This table collects calculated formation energy and band gap on the k-point mesh for 11 crystals of space group C2/c, obtained with PBE+U in VASP. Zero stands for any gap under 0.1 eV.

| crystal | formation energy (eV/atom) | gap on the k-point mesh (eV) |
|---|---|---|
| NaCrMo2O8 | -2.144 | 2.33 |
| VCrO2F2 | -2.625 | 0.95 |
| NaV2CuO6 | -2.111 | 1.03 |
| Li4VMnO6 | -2.338 | 1.37 |
| Na4Li2Co3O6 | -1.531 | 1.23 |
| LiMnAgO2 | -1.414 | 0.80 |
| NaCo2AgO3 | -1.105 | 0.58 |
| CaNiSi2O6 | -2.961 | 4.53 |
| Rb2Mn2FeO4 | -1.682 | 1.29 |
| Mg2TiFe3O8 | -2.464 | 1.64 |
| Sr2CaCo2O5 | -2.347 | 1.66 |

In this table, the band gap on the k-point mesh tends to fall as the formation energy rises. NaCrMo2O8 has a higher formation energy than VCrO2F2 (-2.144 eV/atom against -2.625 eV/atom), yet its band gap on the k-point mesh is larger: 2.33 eV against 0.95 eV. The highest formation energy in the table belongs to NaCo2AgO3 (-1.105 eV/atom), the lowest to CaNiSi2O6 (-2.961 eV/atom). The 3 crystals that contain cobalt have a mean formation energy of -1.661 eV/atom, the others a mean of -2.217 eV/atom.